### Calculated band gap, mean nearest-neighbour distance and density for crystals that contain oxygen

Calculated values of the band gap, mean nearest-neighbour distance and density for 14 crystals that contain oxygen are collected in the table. The calculations used LDA+U in the unnamed code.

```
crystal,structure,band gap (eV),mean nearest-neighbour distance (Å),density (g/cm³)
CsLiMoO4,F-43m,4.5,2.003,3.54
SiGeN2O,P2_1,4.0,1.685,3.81
HfSiN2O,P2_1,3.7,1.729,5.49
SrCaHf2O6,P4/mmm,3.7,2.193,7.24
KLaHf2O6,Fm-3m,2.7,2.198,7.83
Sc2InCu3O6,C2/m,2.6,1.899,5.39
Sc2TaVO8,I-4,2.6,1.858,6.10
ZrTiPb2O6,P4mm,2.1,2.055,8.27
ScIn2Cu3O6,C2/m,1.9,1.907,5.99
TiSiO4,Cmmm,1.4,1.808,4.35
ZrSiO4,Cmmm,1.4,1.836,5.05
InCuO2,R-3m,1.2,1.914,6.57
Al4O5,Cmcm,1.1,1.808,3.48
Fe2CoO4,spinel,0.8,1.981,5.26
```

Sorting by band gap does not bring the density into any recognisable order for this set. Of all the crystals listed, CsLiMoO4 has the largest band gap (4.5 eV) and Fe2CoO4 the smallest (0.8 eV). Averaged over the 3 crystals that contain hafnium, the band gap is 3.4 eV, compared with 2.1 eV for the rest.

Not all of these crystals are necessarily possible to make, and some exist only on paper. Calculations like these cannot settle that question.